Point defects in crystals that contain tellurium: outward shift of the neighbours and maximum gap near the Fermi level

The following table gathers the outward shift of the neighbours and maximum gap near the Fermi level of 10 point defects in crystals that contain tellurium. All values come from calculations with PBEsol, carried out in Quantum ESPRESSO.

| crystal | crystal structure | defect | mean outward shift of neighbours (Å) | max. gap near the Fermi level (eV) |
|---|---|---|---|---|
| Rb2MnTe2 | Ibam | Mn vacancy, cell of 29 atoms | 0.235 | 0.65 |
| Cd2TeSe | R3m | Te-on-Se antisite, cell of 28 atoms | 0.137 | 0.23 |
| MgPb2Te2Se | P3m1 | Se-on-Pb antisite (next to 3 Se and 3 Te), cell of 24 atoms | 0.124 | 0.31 |
| MgPbTeSe | R3m | Se vacancy, cell of 27 atoms | -0.019 | 0.51 |
| Pb3TeSe2 | P2/m | Se vacancy (site 3 of 3), cell of 23 atoms | -0.112 | 0.26 |
| Mg3Zn5Te8 | Pmm2 | Zn vacancy (site 1 of 3), cell of 31 atoms | -0.196 | 1.24 |
| KInTe2 | I4/mcm | Te vacancy, cell of 31 atoms | -0.251 | 0.76 |
| Zn6TeSe3S2 | P3m1 | Se vacancy (site 1 of 3), cell of 35 atoms | -0.333 | 0.36 |
| Zn6Te5Se | P31m | Te vacancy (site 1 of 2), cell of 35 atoms | -0.354 | 0.98 |
| Zn2TeS | P3m1 | Te vacancy (site 3 of 3), cell of 35 atoms | -0.398 | 0.29 |

In the table, the Zn vacancy in Mg3Zn5Te8 has the largest maximum gap near the Fermi level and the Te-on-Se antisite in Cd2TeSe the smallest, with values of 1.24 eV and 0.23 eV respectively. Comparing the maximum gap near the Fermi level with the outward shift of the neighbours, we find no clear pattern connecting the two for these crystals.